For 10 crystals of space group P6_3/mmc, the density and volume per atom were calculated with PBEsol+D4, using VASP. The table collects the results. The mean atomic mass is not a calculated result. It follows directly from the formula.

```
crystal  density (g/cm³)  mean atomic mass (u)  volume per atom (Å³)
MoTe2               8.30                 117.0                 23.41
Ge                  5.38                  72.6                 22.40
MoSe2               7.34                  84.6                 19.14
Hf2S               11.56                 129.7                 18.62
MoS2                5.27                  53.4                 16.80
Ag                 11.04                 107.9                 16.22
Re                 21.47                 186.2                 14.40
Tc                 11.65                  97.0                 13.83
BN                  2.37                  12.4                  8.70
C                   3.57                  12.0                  5.58
```

Re has the highest density in the table, 21.47 g/cm³, and BN has the lowest, at 2.37 g/cm³. Crystals with a higher density mostly have a higher mean atomic mass as well.

Tc and MoTe2 go against the tendency. With 11.65 g/cm³ against 8.30 g/cm³, the density of Tc is higher, while its mean atomic mass, 97.0 u, is lower than that of MoTe2, 117.0 u. For MoTe2 the mean atomic mass is larger than for Tc, but the volume per atom is larger still, 23.41 Å³ against 13.83 Å³. Density being mean atomic mass over volume per atom, MoTe2 ends up the less dense crystal. The density grows step by step along MoS2 5.27 g/cm³, MoSe2 7.34 g/cm³, MoTe2 8.30 g/cm³, where a single element moves down its group.